Calculations with PBE in GPAW 26.7.0 have given us the band gap, ionisation energy and electron affinity of 9 films with (0001) faces, which are set out in the table below. The geometries entering these calculations come from an earlier relaxation with PBEsol.

| crystal | crystal structure | film | band gap (eV) | ionisation energy (eV) | electron affinity (eV) |
|---|---|---|---|---|---|
| C(0001) | P6_3/mmc | 10.4 Å, H-capped | 2.425 | 3.257 | 0.8 |
| Al2O3(0001) | R-3c | 8.7 Å | 4.834 | 6.564 | 1.7 |
| Ba9Al2GaN9(0001) | – | 8 Å, Al at the surface | 0.633 | 2.876 | 2.2 |
| Na3Bi(0001) | P6_3/mmc | 4.8 Å | 0.196 | 2.753 | 2.6 |
| Si(0001) | P6_3/mmc | 6.3 Å, H-capped | 1.319 | 4.669 | 3.4 |
| Ge(0001) | P6_3/mmc | 19.7 Å, H-capped | 0.176 | 4.127 | 4.0 |
| SiO2(0001) | P3_121 | 5.4 Å | 3.599 | 8.253 | 4.7 |
| In2S3(0001) | R-3c | 11.7 Å | 0.875 | 6.713 | 5.8 |
| SnO2(0001) | P3_221 | 6.3 Å | 1.448 | 7.732 | 6.3 |

Among these crystals, SiO2(0001) has the highest ionisation energy, at 8.253 eV, while Na3Bi(0001) has the lowest, at 2.753 eV. The table suggests that a higher ionisation energy goes, more often than not, with a larger electron affinity. The comparison between C(0001) and Na3Bi(0001) runs the other way. Although the ionisation energy of C(0001) is higher, at 3.257 eV against 2.753 eV, its electron affinity is smaller, at 0.8 eV against 2.6 eV. On average, the ionisation energy is 7.516 eV among the 3 crystals that contain oxygen, compared with 4.066 eV among the rest of the table.